Calculated minimum optical phonon frequency, Debye temperature and longitudinal speed of sound of crystals of space group Immm

We calculate the minimum optical phonon frequency, Debye temperature and longitudinal speed of sound of 10 crystals of space group Immm with HSE06, using the unnamed code, and collect the values in the table below.

```
crystal	min. optical phonon at Γ (cm⁻¹)	elastic Debye temperature (K)	longitudinal speed of sound (km/s)
Y2TaAs3O	-84.35	326.79	5.1
Y2TaP3O	-114.05	394.13	5.9
NbMo3	183.41	449.69	6.5
Nb2PtSi2	109.68	468.49	6.3
VMo3	190.94	477.69	6.7
La2TaN3O	-146.09	478.80	6.3
Nb2NiSi2	116.18	604.63	7.5
Nb2CoSi2	122.44	616.98	7.7
HfTi2C3	209.78	741.59	8.1
Ti2VC3	231.89	1010.65	10.6
```

- Ti2VC3 has the highest longitudinal speed of sound in the table, at 10.6 km/s, and Y2TaAs3O the lowest, at 5.1 km/s.
- Where the longitudinal speed of sound is higher, the Debye temperature is mostly higher too.
- NbMo3 departs from this tendency: its longitudinal speed of sound is higher than that of La2TaN3O (6.5 km/s against 6.3 km/s), yet its Debye temperature is lower (449.69 K against 478.80 K).
- For the 3 crystals that contain oxygen, the mean longitudinal speed of sound comes to 5.8 km/s. The remaining crystals average 7.6 km/s.

Negative entries in the phonon table represent imaginary frequencies. Any such mode indicates that the structure, as given, is not stable.